Crystals of the NiAs type: density of states near the Fermi level and lattice parameter c

Calculations with rev-vdW-DF2 in VASP gave the density of states near the Fermi level and lattice parameter c of 11 crystals of the NiAs type, which are listed in the table.

```json
[
  {"crystal": "PaN", "DOS within 0.2 eV of the Fermi level (states/eV per atom)": 1.074, "c (Å)": 6.0687},
  {"crystal": "FeTe", "DOS within 0.2 eV of the Fermi level (states/eV per atom)": 0.914, "c (Å)": 5.0324},
  {"crystal": "ScSe", "DOS within 0.2 eV of the Fermi level (states/eV per atom)": 0.706, "c (Å)": 6.6262},
  {"crystal": "NiSe", "DOS within 0.2 eV of the Fermi level (states/eV per atom)": 0.647, "c (Å)": 5.1972},
  {"crystal": "TiSe", "DOS within 0.2 eV of the Fermi level (states/eV per atom)": 0.623, "c (Å)": 6.7945},
  {"crystal": "ScS", "DOS within 0.2 eV of the Fermi level (states/eV per atom)": 0.596, "c (Å)": 6.3782},
  {"crystal": "GeC", "DOS within 0.2 eV of the Fermi level (states/eV per atom)": 0.285, "c (Å)": 5.2512},
  {"crystal": "SnS", "DOS within 0.2 eV of the Fermi level (states/eV per atom)": 0.156, "c (Å)": 7.2998},
  {"crystal": "GeSe", "DOS within 0.2 eV of the Fermi level (states/eV per atom)": 0.144, "c (Å)": 6.9533},
  {"crystal": "GeS", "DOS within 0.2 eV of the Fermi level (states/eV per atom)": 0.127, "c (Å)": 6.7367},
  {"crystal": "PbSe", "DOS within 0.2 eV of the Fermi level (states/eV per atom)": 0.033, "c (Å)": 7.5816}
]
```

The density of states near the Fermi level was highest for PaN and lowest for PbSe, with values of 1.074 states/eV per atom and 0.033 states/eV per atom. A larger lattice parameter c tended to go with a lower density of states near the Fermi level in this table. An example that did not follow was ScSe against GeC. The lattice parameter c was 6.6262 Å for ScSe and 5.2512 Å for GeC, yet the density of states near the Fermi level of ScSe (0.706 states/eV per atom) was higher than that of GeC (0.285 states/eV per atom). Of the crystals in the table, 3 contain germanium. Their mean density of states near the Fermi level was 0.185 states/eV per atom, against 0.594 states/eV per atom for the others.